This table collects our PET-OMat-S results for the Young's modulus, density and bulk modulus of 11 crystals that contain iron. We run all calculations in UPET.

| crystal | structure | Young's modulus (GPa) | density (g/cm³) | bulk modulus (GPa) |
|---|---|---|---|---|
| Fe2SiGe3 | Fmm2 | 192.31 | 7.067 | 127.97 |
| Fe2CoPt2Ir3 | Pmm2 | 253.59 | 17.238 | 86.94 |
| MnFePd3Pt3 | Amm2 | 180.84 | 14.114 | 172.86 |
| Mn2Fe2Ni3Pt9 | I4/mmm | 221.56 | 15.803 | 158.77 |
| FeTeS | Pmn2_1 | 186.28 | 6.860 | 109.28 |
| NbZn2Fe | P4/mmm | 136.19 | 7.922 | 125.95 |
| FeNi4Pd2Pt | Pmm2 | 203.88 | 11.369 | 186.31 |
| Fe2TeSe3 | Pm | 200.39 | 7.422 | 128.47 |
| Fe2NiPdPt2 | Cm | 265.49 | 14.145 | 159.57 |
| SrFePt | Imma | 104.52 | 9.600 | 88.60 |
| MgFeSe2 | Cm | 38.87 | 3.942 | 48.83 |

The Young's modulus is highest for Fe2NiPdPt2, at 265.49 GPa, and lowest for MgFeSe2, at 38.87 GPa. The Young's modulus tends to rise with the density: where the density is higher, the Young's modulus is mostly higher too. MnFePd3Pt3 and Fe2TeSe3 go against this tendency: MnFePd3Pt3 has the higher density (14.114 g/cm³ against 7.422 g/cm³), yet its Young's modulus is lower, 180.84 GPa against 200.39 GPa. Averaged over the 3 crystals that contain nickel, the Young's modulus is 230.31 GPa, against 161.62 GPa for the remaining crystals.